### Films that contain silicon: surface energy and density of states near the Fermi level

The following table gives calculated values for the surface energy and density of states near the Fermi level of 9 films that contain silicon. All values come from r2SCAN calculations performed in the unnamed plane-wave code.

| crystal | crystal structure | film | surface energy (J/m²) | DOS within 0.2 eV of the Fermi level (states/eV per atom) |
|---|---|---|---|---|
| CoIrSi4(101) | P4/mmm | 12.8 Å | 1.237 | 0.3 |
| Si7C(010) | Cm | 9.1 Å | 1.340 | 0.2 |
| NbSiC2(10-10) | P6_3mc | 11.0 Å | 1.510 | 0.3 |
| PtSi(001) | Pnma | 14.8 Å | 1.599 | 0.3 |
| Pt2SiGe(010) | Pmc2_1 | 17.9 Å | 1.803 | 0.3 |
| HfVSi4(010) | Amm2 | 3.6 Å | 2.014 | 0.9 |
| W2MoSi6(001) | C2/m | 4.5 Å | 2.571 | 0.5 |
| W2SiC(11-20) | P-6m2 | 5.9 Å | 2.673 | 0.5 |
| Hf2TaSi2(100) | P4/mbm | 16.9 Å | 2.803 | 0.6 |

Among the crystals in the table, Hf2TaSi2(100) has the highest surface energy, at 2.803 J/m², while CoIrSi4(101) has the lowest, at 1.237 J/m². As a rule, those crystals whose surface energy is higher also have a density of states near the Fermi level that is higher. An exception is W2SiC(11-20) compared with HfVSi4(010). Its surface energy is higher: 2.673 J/m² versus 2.014 J/m². Its density of states near the Fermi level is lower: 0.5 states/eV per atom versus 0.9 states/eV per atom.